Table of change in volume per atom and distance to the site's neighbours for gallium-doped crystals that contain sulfur

Below are r2SCAN+D3(BJ)-ATM values of change in volume per atom and distance to the site's neighbours for 7 gallium-doped crystals that contain sulfur, all calculated with the unnamed plane-wave code.

| crystal | crystal structure | defect | change in volume (%) | mean distance to neighbours (Å) |
|---|---|---|---|---|
| In2S3 | R-3c | Ga-doped, cell of 30 atoms | -1.6 | 2.5034 |
| HfS2 | CdI2 type | Ga-doped, cell of 27 atoms | -2.5 | 2.4888 |
| Ag2HgSiS4 | I-42m | Ga-doped, cell of 32 atoms | -0.7 | 2.4718 |
| ZrTiS4 | P-3m1 | Ga-doped, cell of 24 atoms | -0.6 | 2.4701 |
| SiS2 | P2_1/c | Ga-doped, cell of 36 atoms | 0.1 | 2.2747 |
| ZnCu2GeS4 | Pmn2_1 | Ga-doped, cell of 32 atoms | 0.1 | 2.2728 |
| ZnCu2SiS4 | Pmn2_1 | Ga-doped, cell of 32 atoms | 1.0 | 2.2640 |

Of all entries, Ga-doped In2S3 has the largest distance to the site's neighbours, at 2.5034 Å, and Ga-doped ZnCu2SiS4 the smallest distance to the site's neighbours, at 2.2640 Å. In most cases, the larger the change in volume per atom, the smaller the distance to the site's neighbours. Ga-doped In2S3 runs against this trend: its change in volume per atom is larger than that of Ga-doped HfS2 (-1.6 % against -2.5 %), yet its distance to the site's neighbours is larger (2.5034 Å against 2.4888 Å). For the 3 crystals that contain silicon, the mean distance to the site's neighbours comes to 2.3368 Å. The other crystals average 2.4338 Å.